# Crystals of two elements: Fermi velocity and volume per atom

The Fermi velocity and volume per atom below were calculated for 17 crystals of two elements with revPBE, using Quantum ESPRESSO 7.5. As a rule, revPBE slightly overestimates volumes and so slightly underestimates densities.

| crystal | structure | mean Fermi velocity (×10⁵ m/s) | volume per atom (Å³) |
|---|---|---|---|
| WN | WC type | 6.88 | 10.4 |
| VN | rock salt | 4.21 | 8.8 |
| ZrHf | WC type | 3.16 | 23.4 |
| NiRu2 | fluorite | 3.26 | 14.9 |
| MoAs | I4_1md | 3.21 | 16.6 |
| NbB2 | P6/mmm | 7.93 | 9.3 |
| Ag3Pt | Cu3Au type | 8.60 | 17.6 |
| NiBi | NiAs type | 5.75 | 20.3 |
| LuTe | rock salt | 7.61 | 27.9 |
| InAg3 | Cu3Au type | 11.64 | 19.8 |
| WP | WC type | 6.51 | 14.8 |
| ZrN | rock salt | 10.00 | 12.2 |
| TaAl | P4/mmm | 5.64 | 16.9 |
| NbAl2 | P6/mmm | 4.04 | 16.5 |
| CoSi | zinc blende | 5.50 | 16.6 |
| NiS | NiAs type | 3.18 | 13.6 |
| AlPd | CsCl type | 9.85 | 14.8 |

The highest Fermi velocity belongs to InAg3 (11.64 ×10⁵ m/s), the lowest to ZrHf (3.16 ×10⁵ m/s). Here volume per atom says little about Fermi velocity. For NiRu2 and AlPd, volume per atom is nearly equal (14.9 Å³ against 14.8 Å³), while Fermi velocity differs clearly (3.26 ×10⁵ m/s against 9.85 ×10⁵ m/s). The 3 entries that contain nickel average 4.06 ×10⁵ m/s in Fermi velocity, against 6.77 ×10⁵ m/s for all other entries.